### Zirconium vacancies, calculated outward shift of the neighbours and defect formation energy

Calculated outward shift of the neighbours and defect formation energy of 14 zirconium vacancies (PET-OMAD-S, UPET).

| crystal | crystal structure | defect | mean outward shift of neighbours (Å) | defect formation energy (eV) |
|---|---|---|---|---|
| ZrTiH2 | P-4m2 | Zr vacancy, cell of 31 atoms | -0.080 | 2.6 |
| Zr2Rh3Mo | R-3m | Zr vacancy, cell of 23 atoms | -0.037 | 3.1 |
| ZrGeSb | P4/nmm | Zr vacancy, cell of 23 atoms | -0.037 | 4.0 |
| ZrHf | WC type | Zr vacancy, cell of 35 atoms | -0.023 | 2.1 |
| ZrMo2 | cubic Laves | Zr vacancy, cell of 23 atoms | -0.006 | 4.5 |
| ZrNbCN | P4/mmm | Zr vacancy, +3.6% biaxial strain in the (001) plane, cell of 31 atoms | 0.043 | 4.7 |
| ZrHfTiN3 | Imm2 | Zr vacancy, cell of 29 atoms | 0.052 | 3.1 |
| Zr3Hf2N5 | C2/m | Zr vacancy (site 1 of 2), cell of 29 atoms | 0.069 | 2.9 |
| Zr2Hf2C3N | R-3m | Zr vacancy, cell of 31 atoms | 0.075 | 8.7 |
| Zr3NbC4 | R-3m | Zr vacancy (site 2 of 2), cell of 31 atoms | 0.076 | 9.3 |
| Zr3HfC4 | P4/mmm | Zr vacancy (site 2 of 2), cell of 31 atoms | 0.092 | 9.4 |
| ZrHfC2 | Pmmn | Zr vacancy, cell of 31 atoms | 0.098 | 9.2 |
| ZrHfN2 | P-6m2 | Zr vacancy, cell of 35 atoms | 0.100 | 4.6 |
| ZrN | NiAs type | Zr vacancy, cell of 35 atoms | 0.116 | 5.3 |

On the whole, the defect formation energy is higher where the outward shift of the neighbours is larger. The Zr vacancy in Zr3Hf2N5 is an exception: its outward shift of the neighbours is larger than that of the Zr vacancy in ZrGeSb (0.069 Å against -0.037 Å), yet its defect formation energy is lower (2.9 eV against 4.0 eV). The defect formation energy is highest for the Zr vacancy in Zr3HfC4 (9.4 eV) and lowest for the Zr vacancy in ZrHf (2.1 eV).

Each defect is neutral, and its energy assumes exchange of atoms with the pure elements.